This report covers 17 crystals of space group R3m. Their volume per atom and density were obtained from PET-OMat-S calculations carried out with UPET 0.3.1. We list the mean atomic mass as well, but it is fixed by the formula and not computed in these runs.

| crystal | volume per atom (Å³) | mean atomic mass (u) | density (g/cm³) |
|---|---|---|---|
| LiPdPt3 | 14.92 | 139.7 | 15.548 |
| Fe3Co3Si2 | 11.10 | 50.1 | 7.492 |
| Hg7Te5Se2 | 35.18 | 157.1 | 7.417 |
| Sc2Al2In3N7 | 11.29 | 41.9 | 6.162 |
| CdCu3SiSnO8 | 11.66 | 41.3 | 5.875 |
| SiGeSn3C3 | 17.46 | 61.6 | 5.861 |
| Al2In3N5 | 13.82 | 46.8 | 5.630 |
| CdPbS2 | 30.82 | 95.9 | 5.169 |
| GaBAs2 | 18.68 | 57.6 | 5.120 |
| AlGa4As3N2 | 18.32 | 55.9 | 5.062 |
| Zn3Cd2Te2S3 | 26.20 | 77.2 | 4.895 |
| AlGa3SbAs3 | 25.29 | 72.8 | 4.782 |
| YSc2Al2N5 | 10.91 | 30.3 | 4.609 |
| Si7PbC8 | 11.36 | 31.2 | 4.565 |
| Al2Ga2SbAs3 | 25.23 | 67.5 | 4.441 |
| Si7Ge4C3 | 16.36 | 37.4 | 3.792 |
| Si4Sn | 23.17 | 46.2 | 3.312 |

There is a tendency in the table: a higher mean atomic mass mostly comes with a larger volume per atom. The tendency does not hold for LiPdPt3 and Si4Sn. The mean atomic mass of LiPdPt3 is higher, 139.7 u compared with 46.2 u, but its volume per atom, 14.92 Å³, is smaller than that of Si4Sn, 23.17 Å³.

We see the same kind of deviation for Fe3Co3Si2 relative to Si7Ge4C3. Its mean atomic mass is higher (50.1 u, compared with 37.4 u for Si7Ge4C3), and still its volume per atom is smaller, at 11.10 Å³ as opposed to 16.36 Å³. The volume per atom spans the range from 10.91 Å³ for YSc2Al2N5 to 35.18 Å³ for Hg7Te5Se2.